Calculated shear modulus, bulk modulus, elastic constant C11 and Poisson's ratio for crystals that contain nitrogen

Here 6 crystals that contain nitrogen appear with their shear modulus, bulk modulus, elastic constant C11 and Poisson's ratio, each computed with BLYP using SIESTA.

```
crystal  structure  shear modulus (GPa)  bulk modulus (GPa)  C11 (GPa)  Poisson's ratio
MgZrN2        P3m1                   62                 147        272            0.315
AlB2PN2       P3m1                  102                 180        297            0.261
ScN      rock salt                  147                 184        351            0.185
ZrN      rock salt                  140                 232        481            0.249
TiN      rock salt                  173                 261        517            0.229
NbN      rock salt                  105                 276        539            0.331
```

Crystals with a higher shear modulus mostly have a lower Poisson's ratio. TiN and ScN go against this tendency: TiN has the higher shear modulus (173 GPa against 147 GPa), yet its Poisson's ratio is higher (0.229 against 0.185).